### Outward shift of the neighbours and defect formation energy of tantalum vacancies in crystals that contain vanadium

Here are 8 tantalum vacancies in crystals that contain vanadium. For each I give the outward shift of the neighbours and defect formation energy as I calculated them at the PBEsol level with VASP.

| crystal | crystal structure | defect | mean outward shift of neighbours (Å) | defect formation energy (eV) |
|---|---|---|---|---|
| TaVN | P4/nmm | Ta vacancy, cell of 23 atoms | 0.1 | 2.965 |
| Ta2V | I4/mmm | Ta vacancy, cell of 26 atoms | 0.0 | 3.301 |
| TaVN2 | P-6m2 | Ta vacancy, cell of 35 atoms | 0.1 | 3.501 |
| Ta2VC3 | I4/mmm | Ta vacancy, cell of 29 atoms | 0.0 | 4.968 |
| TaVC2 | P4/mmm | Ta vacancy, cell of 31 atoms | 0.0 | 5.283 |
| TaV2 | cubic Laves | Ta vacancy, cell of 23 atoms | 0.0 | 5.681 |
| TaV4Mo | F-43m | Ta vacancy, cell of 23 atoms | 0.0 | 6.202 |
| Ta3VO10 | P-4 | Ta vacancy (4-fold site), cell of 27 atoms | -0.3 | 17.297 |

There is a loose tendency for crystals with a larger outward shift of the neighbours to have a lower defect formation energy. Compare the Ta vacancy in TaVN2 with the Ta vacancy in Ta2V. The outward shift of the neighbours of the Ta vacancy in TaVN2 is 0.1 Å, that of the Ta vacancy in Ta2V 0.0 Å, but the defect formation energy of the Ta vacancy in TaVN2, 3.501 eV, is higher than that of the Ta vacancy in Ta2V, 3.301 eV. I get the highest defect formation energy for the Ta vacancy in Ta3VO10 (17.297 eV) and the lowest defect formation energy for the Ta vacancy in TaVN (2.965 eV).

These are neutral defects, with energies referred to the pure elements for the atoms added or removed.